I computed the band gap, lattice parameter a and formation energy of 8 crystals with the cubic perovskite structure that contain oxygen at the vdW-DF-cx level with SIESTA 5.4.2, and the table below summarizes the values.

<table>
<tr><th>crystal</th><th>band gap (eV)</th><th>a (Å)</th><th>formation energy (eV/atom)</th></tr>
<tr><td>LaCuO3</td><td>0.00</td><td>3.84</td><td>-2.24</td></tr>
<tr><td>LaAuO3</td><td>0.00</td><td>4.14</td><td>-1.57</td></tr>
<tr><td>LaGaO3</td><td>3.32</td><td>3.89</td><td>-2.88</td></tr>
<tr><td>HfPbO3</td><td>2.38</td><td>4.13</td><td>-2.76</td></tr>
<tr><td>CsNbO3</td><td>1.26</td><td>4.11</td><td>-2.61</td></tr>
<tr><td>BaSnO3</td><td>0.21</td><td>4.17</td><td>-2.50</td></tr>
<tr><td>PbZrO3</td><td>2.30</td><td>4.16</td><td>-2.68</td></tr>
<tr><td>LaAgO3</td><td>0.00</td><td>4.07</td><td>-1.73</td></tr>
</table>

Looking at the band gaps and formation energies together, a larger band gap is mostly accompanied by a lower formation energy.